For 6 crystals that contain gallium, the effective hole mass, effective electron mass and band gap were calculated with EV93, using VASP 6.6.1, and are collected in the following table. Before these calculations, the structures were relaxed with r2SCAN. These results say nothing about whether each crystal can be made, and some of the crystals exist only on paper.

```
crystal     structure  hole mass (mₑ)  electron mass (mₑ)  band gap (eV)
Mg2Al3GaO8         Cm            2.45                0.36          4.509
Mg2AlGa3O8         Cm            2.35                0.31          3.318
Mg2GaIn3O8       R-3m            1.46                0.29          2.571
MgGa2Se4        I-42m            0.75                0.20          1.782
LiGaS2          I-42d            0.71                0.50          3.713
AlGaAu2S4         I-4            0.60                0.17          0.942
```

Of all crystals listed, Mg2Al3GaO8 has the largest effective hole mass, at 2.45 mₑ, and AlGaAu2S4 the smallest, at 0.60 mₑ. A tendency can be seen for the effective hole mass to be larger where the band gap is larger. An exception is seen with LiGaS2 and Mg2GaIn3O8: LiGaS2 has the larger band gap (3.713 eV against 2.571 eV), yet its effective hole mass (0.71 mₑ) is smaller than that of Mg2GaIn3O8 (1.46 mₑ). The 3 crystals that contain oxygen have a mean effective hole mass of 2.09 mₑ, and the others one of 0.69 mₑ.